The table below lists the substitution energy and maximum atomic spin moment of 12 iron-doped crystals, all calculated with rev-vdW-DF2 in VASP.

| crystal | crystal structure | defect | substitution energy (eV) | max. spin moment of an atom (μB) |
|---|---|---|---|---|
| NbMoSe3S | P3m1 | Fe-doped, cell of 36 atoms | 2.1 | 1.0 |
| TaPtSe4 | P-3m1 | Fe-doped, cell of 24 atoms | 0.2 | 1.4 |
| NbMoSe4 | P-6m2 | Fe-doped, cell of 24 atoms | 2.1 | 1.4 |
| HfSnSe2S2 | P3m1 | Fe-doped, cell of 24 atoms | 0.5 | 1.6 |
| ZrWSeS3 | P3m1 | Fe-doped, cell of 24 atoms | 2.4 | 1.6 |
| WMo3S8 | Imm2 | Fe-doped, cell of 24 atoms | 2.8 | 1.7 |
| Mo2TeSe3 | P3m1 | Fe-doped, cell of 24 atoms | 1.8 | 1.8 |
| WMoTeSe3 | P3m1 | Fe-doped, cell of 24 atoms | 1.3 | 1.9 |
| MoTe2 | P6_3/mmc | Fe-doped, −2% biaxial strain in the (0001) plane, cell of 24 atoms | 1.5 | 1.9 |
| W4Te7Se | Pm | Fe-doped, cell of 24 atoms | 1.2 | 1.9 |
| HfVS4 | P-3m1 | Fe-doped, cell of 24 atoms | 1.9 | 2.1 |
| CrSiTe3 | R-3 | Fe-doped, cell of 30 atoms | 1.1 | 3.0 |

- The largest maximum atomic spin moment in the table belongs to Fe-doped CrSiTe3 (3.0 μB). The smallest belongs to Fe-doped NbMoSe3S (1.0 μB).
- There is no clear trend linking maximum atomic spin moment and substitution energy among the entries here.
- Averaged over the 8 crystals that contain selenium, the maximum atomic spin moment comes to 1.6 μB, compared with 2.2 μB for the remaining ones.

All defects here are neutral. Their energies refer to atoms exchanged with the pure elements.